For 14 crystals that contain zinc, we calculated minimum direct gaps with PBE0 as implemented in the unnamed plane-wave code, and the results are collected below. The crystal structures had been relaxed beforehand, using r2SCAN. Unlike the other columns, the mean atomic mass needs no calculation, since the formula fixes it.

| crystal | minimum direct gap (eV) | mean atomic mass (u) |
|---|---|---|
| CaZnSi2O6 (C2/c) | 7.10 | 26 |
| MgZnO2 (R-3m) | 4.84 | 30 |
| MgZnO2 (C2/m) | 4.60 | 30 |
| Mg4ZnCdO6 (Pm) | 4.89 | 31 |
| Zn2SiO4 (Pbam) | 5.04 | 32 |
| ZnGeO2 (R-3m) | 2.07 | 43 |
| Zn2SiGeP4 (I-4) | 2.75 | 44 |
| Zn2SnO4 (Imma) | 3.53 | 45 |
| Zn2BeSe2S (P3m1) | 3.73 | 55 |
| MgZn2Se2S (P3m1) | 3.46 | 58 |
| Zn2SiGeAs4 (I-4) | 2.15 | 66 |
| Zn2CdSe2S (P3m1) | 2.89 | 72 |
| Zn6Te3Se2S (P3m1) | 2.08 | 80 |
| Zn2SiGeSb4 (I-4) | 1.47 | 90 |

For most of these crystals, a larger minimum direct gap goes along with a lower mean atomic mass. The tendency does not hold for MgZn2Se2S compared with ZnGeO2. Although the minimum direct gap of MgZn2Se2S is larger, at 3.46 eV against 2.07 eV, its mean atomic mass of 58 u is higher than the 43 u of ZnGeO2. ZnGeO2 and Zn6Te3Se2S have nearly the same minimum direct gap (2.07 eV and 2.08 eV), but clearly different mean atomic masses: 43 u against 80 u.